The table lists the formation energy and mean nearest-neighbour distance of 16 crystals that contain ruthenium, calculated with r2SCAN in VASP 6.6.1.

\begin{tabular}{lrrr}
\hline
crystal & structure & formation energy (eV/atom) & mean nearest-neighbour distance (Å) \\
\hline
InRuPb & Imma & 0.1694 & 2.805 \\
RuW3Mo2 & Amm2 & 0.1129 & 2.675 \\
TaRuCN & P-6 & 0.0070 & 2.044 \\
PtRu9 & P-6m2 & 0.0051 & 2.631 \\
TaCo3Ru3W & P4mm & -0.0109 & 2.587 \\
TaNb2Ru9 & Cmmm & -0.1729 & 2.737 \\
TiTaCuRu & P4mm & -0.2837 & 2.646 \\
Pd2Ir3RuSi3 & Amm2 & -0.4791 & 2.392 \\
Pd2Pt3RuSi3 & Amm2 & -0.6358 & 2.424 \\
Sc2TaNbRu4Si4 & Pm & -0.8202 & 2.524 \\
Al4NiRhRu2 & Pmm2 & -0.8820 & 2.523 \\
GdRu2Si2 & I4/mmm & -0.9323 & 2.534 \\
TiRu3O8 & C2/m & -1.6962 & 1.940 \\
HfVRu2O8 & P-4m2 & -2.0432 & 1.947 \\
Sr2ScRuO6 & C2/m & -2.8050 & 2.082 \\
Sr2TiRuO6 & Fm-3m & -2.8060 & 2.117 \\
\hline
\end{tabular}

Mean nearest-neighbour distance and formation energy tend to rise together in this table. The tendency fails for GdRu2Si2 and TaRuCN. Although GdRu2Si2 has the larger mean nearest-neighbour distance (2.534 Å against 2.044 Å), its formation energy is lower (-0.9323 eV/atom against 0.0070 eV/atom). Of all entries, InRuPb has the largest mean nearest-neighbour distance, at 2.805 Å, and TiRu3O8 the smallest, at 1.940 Å.